Films that contain bromine: mean nearest-neighbour distance, ionisation energy and band gap

The mean nearest-neighbour distance, ionisation energy and band gap given here for 7 films that contain bromine come from LDA calculations in SIESTA 5.4.2.

```
crystal             crystal structure                     film  mean nearest-neighbour distance (Å)  ionisation energy (eV)  band gap (eV)
Rb2Ag5Br7(110)                      –  14 Å, Rb at the surface                                 2.80                     1.9           1.25
K2BrCl(10-10)                    R-3m                    7.6 Å                                 2.94                     4.9           2.82
Cs5Br2Cl3(110)                      –  14 Å, Br at the surface                                 3.43                     5.2           4.42
AgBr(110)                           –  14 Å, Ag at the surface                                 2.74                     5.3           0.58
CuBr(110)                 zinc blende                    6.1 Å                                 2.38                     5.3           1.18
Zr3Si3Br2N6F4(010)                  –   7 Å, Br at the surface                                 1.82                     5.8           2.74
Cd3Br4F2(100)                  I4/mmm                   15.8 Å                                 2.39                     7.1           1.81
```

- Where the ionisation energy is higher, the mean nearest-neighbour distance is mostly smaller.
- The tendency fails for Cs5Br2Cl3(110) compared with Rb2Ag5Br7(110): ionisation energy 5.2 eV against 1.9 eV, yet mean nearest-neighbour distance 3.43 Å against 2.80 Å, so its mean nearest-neighbour distance is larger despite its higher ionisation energy.
- The ionisation energy of Cs5Br2Cl3(110) (5.2 eV) nearly matches that of AgBr(110) (5.3 eV), while the mean nearest-neighbour distance differs clearly, 3.43 Å against 2.74 Å.